## Crystals of space group P6_3/mmc, with calculated volume per atom, maximum zone-centre phonon frequency without LO shift and minimum direct gap

Listed below are 6 crystals of space group P6_3/mmc together with their volume per atom, maximum zone-centre phonon frequency without LO shift and minimum direct gap. The values come from optB88-vdW calculations performed in SIESTA.

| crystal | volume per atom (Å³) | max. phonon at Γ, no LO shift (cm⁻¹) | minimum direct gap (eV) |
|---|---|---|---|
| LiScO2 | 12.65 | 936 | 3.83 |
| Si | 21.00 | 502 | 1.02 |
| WS2 | 18.45 | 423 | 1.73 |
| WSe2 | 21.31 | 290 | 1.44 |
| WTe2 | 26.48 | 227 | 0.92 |
| Na3Sb | 29.39 | 200 | 0.52 |

The volumes per atom and minimum direct gaps broadly run against each other: where the volume per atom is larger, the minimum direct gap is mostly smaller. One departure concerns WSe2 and Si. The volume per atom is 21.31 Å³ for WSe2 and 21.00 Å³ for Si, while the minimum direct gap is 1.44 eV and 1.02 eV respectively, so the minimum direct gap of WSe2 is larger despite the larger volume per atom. Among the crystals listed, LiScO2 has the largest minimum direct gap, at 3.83 eV, while Na3Sb has the smallest, at 0.52 eV. Going down the group, the minimum direct gap falls with every step (WS2 1.73 eV, WSe2 1.44 eV, WTe2 0.92 eV).